## Calculated band gaps of crystals of space group R3m

This exercise uses 11 crystals of space group R3m. Their band gaps come from calculations with LDA in SIESTA. Structure relaxation was done earlier, with PBE+D3(BJ). The mean atomic mass is not a calculated result. It follows from the formula.

```
crystal      mean atomic mass (u)  band gap (eV)
GaSb3Te2Se4                   101           0.00
GaInS2                         62           0.79
Bi3SbTe6                      151           0.15
TaReSe2S2                      98           0.00
BiSbS3                         85           0.31
Mg2HgSnO4                      54           0.00
LiYPCl                         41           1.78
GaS                            51           1.42
ScInTeSe2                      89           0.18
ScSb3Te2Se4                    98           0.15
MoS2                           53           0.69
```

The mean band gap is 0.08 eV for the 4 crystals that contain selenium. For the others it is 0.73 eV. The band gap and the mean atomic mass mostly move in opposite ways. A crystal with a larger band gap usually has a lower mean atomic mass. Compare ScInTeSe2 and Mg2HgSnO4. The band gap is larger for ScInTeSe2, 0.18 eV against 0.00 eV. Still, the mean atomic mass of ScInTeSe2 is higher, 89 u against 54 u.

The band gaps here come from LDA. These are usually smaller than measured band gaps.